### A comparison of effective hole mass, formation energy and mean nearest-neighbour distance in crystals that contain germanium

The table below lists the effective hole mass, formation energy and mean nearest-neighbour distance of 10 crystals that contain germanium, calculated with PBEsol in GPAW.

| crystal | hole mass (mₑ) | formation energy (eV/atom) | mean nearest-neighbour distance (Å) |
|---|---|---|---|
| Si2GeN4 (P2_1/m) | 1.10 | −0.82 | 1.75 |
| SiGeSnC3 (Cm) | 0.43 | 0.39 | 1.95 |
| ScGe3H3O6 (R3m) | 3.41 | −1.39 | 1.42 |
| Si4Ge3SnC8 (R3m) | 0.46 | 0.17 | 1.92 |
| Mg2GeSnO6 (Cm) | 4.34 | −2.02 | 1.88 |
| GeSnTe2S2 (C2) | 0.78 | −0.16 | 2.39 |
| In2SiGeO7 (Cm) | 1.92 | −1.97 | 1.77 |
| GeO2 (rutile) | 1.27 | −1.76 | 1.89 |
| Cd2SiGeO6 (R-3) | 1.87 | −1.70 | 1.91 |
| TiGe2SnO6 (R3m) | 2.07 | −1.84 | 1.95 |

Of all entries, SiGeSnC3 has the highest formation energy and Mg2GeSnO6 the lowest formation energy, at 0.39 eV/atom and −2.02 eV/atom respectively. The data suggest an inverse tendency: where the effective hole mass is larger, the formation energy is usually lower. One departure from the trend concerns ScGe3H3O6 and In2SiGeO7. With 3.41 mₑ against 1.92 mₑ, ScGe3H3O6 has the larger effective hole mass, but its formation energy (−1.39 eV/atom) is higher than that of In2SiGeO7 (−1.97 eV/atom). Taking separately the 6 crystals that contain oxygen, one finds a mean formation energy of −1.78 eV/atom for them and of −0.10 eV/atom for the rest.